# Crystals of four elements: maximum zone-centre phonon frequency without LO shift, formation energy and mean nearest-neighbour distance

Each of the 10 crystals of four elements in the table has its maximum zone-centre phonon frequency without LO shift, formation energy and mean nearest-neighbour distance listed, as calculated with PET-MAD-S 1.6 in UPET.

```
crystal,"max. phonon at Γ, no LO shift (cm⁻¹)",formation energy (eV/atom),mean nearest-neighbour distance (Å)
Al3In3Sb5N (P3m1),544,0.01,2.58
Al2In4As5P (P3m1),420,-0.43,2.52
AgPtW3Mo3 (Pmmm),220,0.32,2.79
HfTiCN (P3m1),727,-1.36,2.20
HfTaV2Si4 (Pmmm),397,-0.25,2.53
ScInAu2F6 (Fm-3m),471,-2.19,2.26
ZrSi3Ge2C2 (Pmm2),832,0.12,2.06
NbAlPtRu (P4mm),333,-0.70,2.62
Na2YAuF6 (Fm-3m),538,-2.72,2.39
Ti2Al10W3Mo (P4mm),384,-0.21,2.69
```

There is a tendency for the maximum zone-centre phonon frequency without LO shift to be lower in crystals whose mean nearest-neighbour distance is larger. An exception appears with Al3In3Sb5N (mean nearest-neighbour distance 2.58 Å, maximum zone-centre phonon frequency without LO shift 544 cm⁻¹) and Al2In4As5P (mean nearest-neighbour distance 2.52 Å, maximum zone-centre phonon frequency without LO shift 420 cm⁻¹): the crystal with the larger mean nearest-neighbour distance, Al3In3Sb5N, has the higher maximum zone-centre phonon frequency without LO shift. No crystal here exceeds the maximum zone-centre phonon frequency without LO shift of ZrSi3Ge2C2, which is 832 cm⁻¹, and none falls below that of AgPtW3Mo3, which is 220 cm⁻¹.